This table holds calculated minimum direct gaps for 11 crystals that contain molybdenum. The calculations used r2SCAN as implemented in GPAW 26.7.0. Geometries come from an earlier relaxation with rev-vdW-DF2. Mean atomic mass: from the formula, not computed.

| crystal | mean atomic mass (u) | minimum direct gap (eV) |
|---|---|---|
| MoSeS (P-6m2) | 68.99 | 0.86 |
| WMoTe4 (Pmma) | 131.70 | 0.93 |
| Mo4Te5Se3 (Pm) | 104.89 | 0.97 |
| WMoTe4 (C2/m) | 131.70 | 1.06 |
| WMoTe2Se2 (Cm) | 115.49 | 1.08 |
| WMoO6 (Amm2) | 46.97 | 1.19 |
| Mo4Se7S (Pm) | 80.72 | 1.23 |
| MoTeSe (P-3m1) | 100.84 | 1.31 |
| MoS2 (P6_3/mmc) | 53.36 | 1.77 |
| WMo3O12 (Pm) | 41.48 | 2.53 |
| WMo3O12 (Cm) | 41.48 | 2.77 |

MoSeS sits at the bottom in minimum direct gap with 0.86 eV. WMo3O12 (Cm) sits at the top with 2.77 eV. A larger minimum direct gap mostly goes with a lower mean atomic mass in this table. One case against the trend: for WMoTe2Se2 the minimum direct gap is 1.08 eV and the mean atomic mass is 115.49 u, for MoSeS the minimum direct gap is 0.86 eV and the mean atomic mass is 68.99 u. The larger minimum direct gap here comes with the higher mean atomic mass. Mean minimum direct gap: 2.16 eV for the 3 crystals that contain oxygen, 1.15 eV for the rest.